## Crystals of space group Cmmm: mean nearest-neighbour distance and density

Calculations with PET-OMat-S in UPET 0.3.1 give the mean nearest-neighbour distance and density of the 8 crystals of space group Cmmm listed in the table below. One column stands apart: the mean atomic mass is fixed by the formula and is not a result of the calculations.

<table>
<tr><th>crystal</th><th>mean nearest-neighbour distance (Å)</th><th>density (g/cm³)</th><th>mean atomic mass (u)</th></tr>
<tr><td>HfTi3O8</td><td>1.977</td><td>5.566</td><td>37.5</td></tr>
<tr><td>VFe</td><td>2.492</td><td>7.384</td><td>53.4</td></tr>
<tr><td>Cu3Ir</td><td>2.509</td><td>12.279</td><td>95.7</td></tr>
<tr><td>TiTaSi2</td><td>2.579</td><td>7.673</td><td>71.2</td></tr>
<tr><td>NbWSi2Ge2</td><td>2.698</td><td>8.775</td><td>79.7</td></tr>
<tr><td>NbWMo2</td><td>2.740</td><td>11.828</td><td>117.2</td></tr>
<tr><td>TaAg</td><td>2.760</td><td>13.446</td><td>144.4</td></tr>
<tr><td>PdPt3</td><td>2.797</td><td>18.532</td><td>172.9</td></tr>
</table>

The mean nearest-neighbour distance tends to follow the mean atomic mass. Crystals whose mean atomic mass is higher mostly show a larger mean nearest-neighbour distance, though not in every case. Exceptions exist, and Cu3Ir and TiTaSi2 provide one. Although Cu3Ir has the higher mean atomic mass of the two, 95.7 u against 71.2 u, its mean nearest-neighbour distance of 2.509 Å is smaller than that of TiTaSi2, 2.579 Å. The largest mean nearest-neighbour distance in the table belongs to PdPt3 (2.797 Å), the smallest to HfTi3O8 (1.977 Å).